### Surface energy and mean nearest-neighbour distance of films that contain magnesium

Here are 9 films that contain magnesium with their surface energy and mean nearest-neighbour distance. Every value comes from a PET-OMAD-S calculation in UPET.

| crystal | crystal structure | film | surface energy (J/m²) | mean nearest-neighbour distance (Å) |
|---|---|---|---|---|
| MgTiO3(11-20) | R-3 | 5.1 Å | 1.25 | 1.8803 |
| MgO(11-20) | P6_3/mmc | 8.8 Å | 1.27 | 1.9972 |
| MgSnN2(11-20) | R3m | 6.8 Å | 1.42 | 2.0071 |
| Mg2ZnO3(010) | Immm | 4.2 Å | 0.90 | 2.1028 |
| Mg2Zn3SnSe3S3(10-10) | P31m | 12.1 Å | 0.30 | 2.4023 |
| MgS(110) | rock salt | 11.0 Å | 0.98 | 2.4954 |
| MgCd3Te2S2(11-20) | R3m | 10.8 Å | 0.26 | 2.5734 |
| MgZn4Te5(11-20) | R3m | 6.6 Å | 0.33 | 2.6055 |
| BaMg2P2(11-20) | P-3m1 | 6.6 Å | 0.80 | 2.6740 |

The mean nearest-neighbour distance spans from MgTiO3(11-20), at 1.8803 Å, to BaMg2P2(11-20), at 2.6740 Å. A larger mean nearest-neighbour distance usually comes with a lower surface energy here, with some exceptions. Compare MgSnN2(11-20) and MgTiO3(11-20). The mean nearest-neighbour distance of MgSnN2(11-20) is larger (2.0071 Å against 1.8803 Å), but its surface energy is higher (1.42 J/m² against 1.25 J/m²).